This table gathers the elastic constant C11 and shear modulus of 9 crystals that contain silicon, all computed at the PET-MAD-S 1.6 level with UPET.

| crystal | C11 (GPa) | shear modulus (GPa) |
|---|---|---|
| Na2CdSi (F-43m) | 58.92 | 18 |
| ZrSiO4 (F-43m) | 120.86 | 18 |
| SiGe (P6_3mc) | 148.93 | 50 |
| Si9Sn (R3m) | 149.51 | 48 |
| Al4SiC2 (R3m) | 167.09 | 35 |
| Ti3AlSi (Pm-3m) | 281.26 | 42 |
| Ti2MoSi2C5 (R3m) | 327.75 | 93 |
| WMoSi4 (P4/nmm) | 372.79 | 179 |
| Si4GeC5 (I-4m2) | 463.53 | 171 |

Broadly speaking, elastic constant C11 and shear modulus increase together in this table. One departure from the rule concerns Al4SiC2 and SiGe. Although Al4SiC2 has the higher elastic constant C11 (167.09 GPa, compared with 148.93 GPa), its shear modulus of 35 GPa is lower than the 50 GPa of SiGe.